# Crystals of space group R3m: elastic constant C11, minimum optical phonon frequency and maximum zone-centre phonon frequency without LO shift

Listed below are 10 crystals of space group R3m with their elastic constant C11, minimum optical phonon frequency and maximum zone-centre phonon frequency without LO shift, as obtained from GFN1-xTB calculations in tblite. Mean atomic masses are taken from the formulas, not from the calculations.

| crystal | mean atomic mass (u) | C11 (GPa) | min. optical phonon at Γ (cm⁻¹) | max. phonon at Γ, no LO shift (cm⁻¹) |
|---|---|---|---|---|
| Al4In3As3P4 | 57 | 100.51 | 10.81 | 417.30 |
| Si3Ge2Sn5 | 82 | 85.20 | 19.63 | 425.72 |
| Al7As5P2 | 45 | 116.62 | 33.41 | 428.56 |
| Al3In2P5 | 47 | 113.31 | 35.95 | 403.03 |
| Ga4BAs5 | 66 | 109.43 | 36.03 | 587.50 |
| Al2GaInP4 | 45 | 118.26 | 42.94 | 406.53 |
| Al8As4P3N | 39 | 116.77 | 43.10 | 429.36 |
| Al2Ga2BP5 | 36 | 130.69 | 59.85 | 649.49 |
| Al5P4N | 27 | 125.39 | 63.52 | 516.23 |
| B5SbAs2P2 | 39 | 322.87 | 73.02 | 782.67 |

The table shows a tendency for the minimum optical phonon frequency to be higher in crystals whose elastic constant C11 is higher. Against the trend, Al7As5P2, although its elastic constant C11 (116.62 GPa) is higher than that of Ga4BAs5 (109.43 GPa), has a minimum optical phonon frequency of 33.41 cm⁻¹, which is lower than the 36.03 cm⁻¹ of Ga4BAs5. For the 3 entries that contain boron, the mean elastic constant C11 is 187.66 GPa, compared with 110.87 GPa for all other entries. Of all entries, B5SbAs2P2 has the highest elastic constant C11, 322.87 GPa, and Si3Ge2Sn5 the lowest elastic constant C11, 85.20 GPa.